Sheets that contain tellurium: mean nearest-neighbour distance and energy above the bulk

For 15 sheets that contain tellurium, we calculated the mean nearest-neighbour distance and energy above the bulk with PET-MAD-S 1.6+D3(BJ) as implemented in UPET.

| crystal | form | mean nearest-neighbour distance (Å) | energy above the bulk (J/m²) |
|---|---|---|---|
| BiTeI | single layer | 3.1142 | 0.3 |
| Bi3SbTe6 | single layer | 3.0454 | 0.3 |
| Bi2Te2S | single layer | 3.0140 | 0.3 |
| BiSbTe3 | single layer | 3.0013 | 0.3 |
| Bi2TeSe2 | single layer | 2.9325 | 0.3 |
| Bi3SbTe3Se3 | single layer | 2.9194 | 0.3 |
| ZrTe5 | 2 layers | 2.8842 | 0.3 |
| BiSb3Te2Se4 | single layer | 2.8343 | 0.3 |
| LaGaTe3 | single layer | 2.8083 | 0.4 |
| TaIrTe4 | 2 layers | 2.6960 | 0.4 |
| Al2TeSe | 3 layers | 2.5446 | 0.2 |
| Ga2TeSe | single layer | 2.4988 | 0.3 |
| WMoTeS3 | single layer | 2.4493 | 0.5 |
| W3TeS5 | single layer | 2.4402 | 0.4 |
| GaTeCl | single layer | 2.3253 | 0.2 |

Across the table, the mean nearest-neighbour distance spans from 2.3253 Å for GaTeCl up to 3.1142 Å for BiTeI. The data give no clear sign that the energy above the bulk depends on the mean nearest-neighbour distance.